### Volume per atom, lattice parameter c and lattice parameter b of crystals of space group P2/m that contain arsenic

The following table contains calculated volume per atom, lattice parameter c and lattice parameter b for 11 crystals of space group P2/m that contain arsenic. All calculations used PBEsol and were run in the unnamed code.

```
crystal     volume per atom (Å³)  c (Å)  b (Å)
Cr3FeAs4                  14.863  6.127   3.60
Cr3CoAs4                  14.771  6.172   3.56
Cr3RuAs4                  15.487  6.174   3.66
Cr3MoAs4                  15.650  6.187   3.56
MnCr3As4                  15.176  6.216   3.58
CrMoAs4                   17.500  6.365   2.99
NbVAs2Cl2                 19.007  6.479   3.27
CaMgZn4As4                19.553  7.040   4.09
NaScZn4As4                19.082  7.076   4.05
TaMoAs4                   17.102  8.624   3.32
NbMoAs4                   17.128  8.648   3.31
```

There is a broad tendency for the lattice parameter c to increase with the volume per atom: entries with a larger volume per atom mostly show a larger lattice parameter c. NbVAs2Cl2 and TaMoAs4 depart from this trend: NbVAs2Cl2 has the larger volume per atom (19.007 Å³ against 17.102 Å³), yet its lattice parameter c is smaller (6.479 Å against 8.624 Å).